The following table gives the net spin moments per atom of 10 crystals that contain chromium, as calculated with PBEsol in VASP 6.6.1. Unlike the other columns, the mean atomic mass was derived from the formula of each crystal rather than calculated.

| crystal | structure | mean atomic mass (u) | net moment per atom (μB) |
|---|---|---|---|
| Zr4NbCrN6 | P-3m1 | 49.49 | 0.156 |
| Hf3CrN4 | C2/m | 80.44 | 0.100 |
| CrInF5 | Immm | 37.40 | 0.571 |
| NbCrWN3 | Imm2 | 61.79 | 0.458 |
| HfTi2CrN4 | Pmmm | 47.78 | 0.218 |
| Ti4Cr3N7 | C2/m | 31.82 | 0.408 |
| TiCr3Cu2S8 | R-3m | 41.96 | 0.568 |
| Cr2Pd3Pt3 | Fmmm | 126.06 | 0.639 |
| Cr3Mo4N7 | C2/m | 45.56 | 0.517 |
| Cr2Hg4As3I3 | Pm | 125.98 | 0.656 |

No clear relation between the net spin moment per atom and the mean atomic mass was evident in this table.